This report covers 12 boron vacancies. Their maximum gap near the Fermi level and maximum atomic spin moment were obtained from r2SCAN calculations carried out with VASP 6.6.1.

```
crystal     crystal structure                                     defect  max. gap near the Fermi level (eV)  max. spin moment of an atom (μB)
Al3BN4                 Cmc2_1                B vacancy, cell of 31 atoms                               2.550                              0.53
BAs                         –         B vacancy, sheet, cell of 31 atoms                               0.809                              0.29
Al2BP3                   P3m1                B vacancy, cell of 23 atoms                               0.550                              0.24
RbBe2BO3F2                R32                B vacancy, cell of 35 atoms                               4.733                              0.76
KZn2BBr2O3                R32                B vacancy, cell of 35 atoms                               2.766                              0.72
BN                          –         B vacancy, sheet, cell of 31 atoms                               2.938                              0.60
BaTiB2O6                  R-3                B vacancy, cell of 29 atoms                               1.823                              0.70
B4C                      R-3m  B vacancy (next to 6 B), cell of 59 atoms                               0.383                              0.12
B3BiO6                     C2  B vacancy (4-fold site), cell of 29 atoms                               2.618                              0.70
GaPbBO4                  Pnma                B vacancy, cell of 27 atoms                               2.054                              0.79
B12AsP                    R3m  B vacancy (site 3 of 4), cell of 55 atoms                               0.747                              0.16
NaMgBO3                  C2/c                B vacancy, cell of 35 atoms                               3.316                              0.82
```

Crystals with a larger maximum atomic spin moment tend to have a larger maximum gap near the Fermi level as well, though this is not a strict rule. The tendency does not hold for the B vacancy in GaPbBO4 and the B vacancy in BN. The maximum atomic spin moment of the B vacancy in GaPbBO4 is larger, 0.79 μB compared with 0.60 μB, but its maximum gap near the Fermi level, 2.054 eV, is smaller than that of the B vacancy in BN, 2.938 eV. Averaged over the 6 crystals that contain oxygen, the maximum atomic spin moment is 0.75 μB. For the remaining crystals the average is 0.32 μB.